### Point defects in crystals that contain carbon and their outward shift of the neighbours and density of states near the Fermi level

The calculations used PBEsol in GPAW 26.7.0 and cover 10 point defects in crystals that contain carbon. For each, the table gives the outward shift of the neighbours and density of states near the Fermi level.

```json
[
  {"crystal": "Ga3InC3", "crystal structure": "P-6m2", "defect": "Ga vacancy (4-fold site), cell of 27 atoms", "mean outward shift of neighbours (Å)": 0.878, "DOS within 0.4 eV of the Fermi level (states/eV per atom)": 0.232},
  {"crystal": "Si4Ge3Sn2C3", "crystal structure": "P3m1", "defect": "Sn vacancy (4-fold site), cell of 35 atoms", "mean outward shift of neighbours (Å)": 0.244, "DOS within 0.4 eV of the Fermi level (states/eV per atom)": 0.241},
  {"crystal": "Ge2PbC3", "crystal structure": "P3m1", "defect": "Ge vacancy (site 2 of 2), cell of 23 atoms", "mean outward shift of neighbours (Å)": 0.088, "DOS within 0.4 eV of the Fermi level (states/eV per atom)": 0.273},
  {"crystal": "ZnSnTeC", "crystal structure": "R3m", "defect": "Sn-on-Zn antisite, cell of 28 atoms", "mean outward shift of neighbours (Å)": 0.044, "DOS within 0.4 eV of the Fermi level (states/eV per atom)": 0.234},
  {"crystal": "HfNbC2", "crystal structure": "P4/mmm", "defect": "Hf vacancy, cell of 31 atoms", "mean outward shift of neighbours (Å)": 0.032, "DOS within 0.4 eV of the Fermi level (states/eV per atom)": 0.284},
  {"crystal": "NbWC2", "crystal structure": "P-6m2", "defect": "Nb vacancy, cell of 31 atoms", "mean outward shift of neighbours (Å)": 0.005, "DOS within 0.4 eV of the Fermi level (states/eV per atom)": 0.229},
  {"crystal": "Si6GeSn2C7", "crystal structure": "P3m1", "defect": "C vacancy (site 7 of 7), cell of 47 atoms", "mean outward shift of neighbours (Å)": -0.065, "DOS within 0.4 eV of the Fermi level (states/eV per atom)": 0.190},
  {"crystal": "Si2GeC", "crystal structure": "P3m1", "defect": "C vacancy (site 1 of 3), cell of 35 atoms", "mean outward shift of neighbours (Å)": -0.225, "DOS within 0.4 eV of the Fermi level (states/eV per atom)": 0.234},
  {"crystal": "Si5Ge2SnC4", "crystal structure": "Cm", "defect": "Ge vacancy (next to 4 Si), cell of 23 atoms", "mean outward shift of neighbours (Å)": -0.292, "DOS within 0.4 eV of the Fermi level (states/eV per atom)": 0.133},
  {"crystal": "Si7Ge2C", "crystal structure": "Cm", "defect": "Ge vacancy (next to 2 Ge and 2 Si), cell of 29 atoms", "mean outward shift of neighbours (Å)": -0.368, "DOS within 0.4 eV of the Fermi level (states/eV per atom)": 0.110}
]
```

In most cases, the crystals with the larger outward shift of the neighbours also have the higher density of states near the Fermi level. The tendency does not hold for the Ga vacancy in Ga3InC3 and the Hf vacancy in HfNbC2. Although the Ga vacancy in Ga3InC3 has a larger outward shift of the neighbours, 0.878 Å compared with 0.032 Å, its density of states near the Fermi level of 0.232 states/eV per atom is lower than the 0.284 states/eV per atom of the Hf vacancy in HfNbC2. The same kind of deviation occurs for the Nb vacancy in NbWC2 and the C vacancy in Si2GeC. The Nb vacancy in NbWC2 shows the larger outward shift of the neighbours of the two, 0.005 Å compared with -0.225 Å. Its density of states near the Fermi level is still lower than that of the C vacancy in Si2GeC, 0.229 states/eV per atom compared with 0.234 states/eV per atom. The Hf vacancy in HfNbC2 shows the highest density of states near the Fermi level, 0.284 states/eV per atom. At the other end, the Ge vacancy in Si7Ge2C has the lowest density of states near the Fermi level, 0.110 states/eV per atom. Averaged over the 5 crystals that contain silicon, the density of states near the Fermi level is 0.182 states/eV per atom, against 0.250 states/eV per atom for the rest.